Density and mean nearest-neighbour distance of crystals of space group I4/mmm that contain titanium

For 11 crystals of space group I4/mmm that contain titanium, the table reports the density and mean nearest-neighbour distance, computed at the PBEsol level in GPAW 26.7.0. Mean atomic masses are included for reference. They follow from the formula of each crystal.

| crystal | density (g/cm³) | mean atomic mass (u) | mean nearest-neighbour distance (Å) |
|---|---|---|---|
| TiAg3 | 9.4 | 92.87 | 2.818 |
| Ti | 4.8 | 47.87 | 2.790 |
| Ti3Al | 4.4 | 42.65 | 2.780 |
| Sr2TiBr2N2 | 5.0 | 58.70 | 2.429 |
| Hf2TiP2O | 8.7 | 80.47 | 2.277 |
| Ti2Nb2C3N | 6.7 | 41.45 | 2.165 |
| ZrTi3N4 | 6.0 | 36.36 | 2.129 |
| Ba2CaTi4PbO12 | 6.2 | 45.27 | 2.117 |
| Ti3CN2 | 5.3 | 30.60 | 2.110 |
| Ti4CN3 | 5.4 | 30.69 | 2.101 |
| Ti4CN2 | 5.1 | 33.07 | 2.069 |

The mean nearest-neighbour distance ranges from 2.069 Å for Ti4CN2 to 2.818 Å for TiAg3. In general, a higher mean atomic mass is accompanied by a larger mean nearest-neighbour distance, with some exceptions. Hf2TiP2O and Ti run against the tendency: with a mean atomic mass of 80.47 u against 47.87 u, Hf2TiP2O has the higher mean atomic mass, whereas its mean nearest-neighbour distance, 2.277 Å against 2.790 Å, is smaller.

Whether all of these crystals can be made is beyond what such calculations show, and some of them exist only on paper.